### Minimum direct gaps across crystals that contain hafnium

Here are minimum direct gaps for 15 crystals that contain hafnium. None of these are measured. They were calculated with SCAN in VASP 6.6.1. The structures used here come from an earlier relaxation with r2SCAN. Note on the mass column: it is taken from the formula, not from the calculations.

| crystal | structure | mean atomic mass (u) | minimum direct gap (eV) |
|---|---|---|---|
| Hf2SnPb3O9 | Cm | 82.75 | 3.4 |
| ZrHfPb2O6 | Fm-3m | 78.01 | 2.7 |
| HfTiPb2O6 | P4/mmm | 73.68 | 2.0 |
| HfSnS4 | Imma | 70.91 | 0.7 |
| HfO2 | P2_1/c | 70.16 | 4.6 |
| La2Hf2O7 | Fd-3m | 67.89 | 4.9 |
| ZrHf3O8 | Cmmm | 62.89 | 3.9 |
| ZrHf3O8 | Amm2 | 62.89 | 5.0 |
| NaLaHf2O6 | P4/mmm | 61.49 | 4.3 |
| ZrHfSnO6 | P3m1 | 53.82 | 3.6 |
| HfGeO4 | P6_3mc | 52.52 | 5.1 |
| KHf2AlO6 | P4/mmm | 51.91 | 0.9 |
| Sr2HfTiO6 | P4/mmm | 49.76 | 2.6 |
| ZrHfGeO6 | P3m1 | 48.70 | 2.7 |
| Zr2HfTiO8 | I-4 | 44.73 | 4.0 |

The largest minimum direct gap in the table belongs to HfGeO4. The smallest belongs to HfSnS4. Minimum direct gap does not tell us much about mean atomic mass here. There is no clear pattern.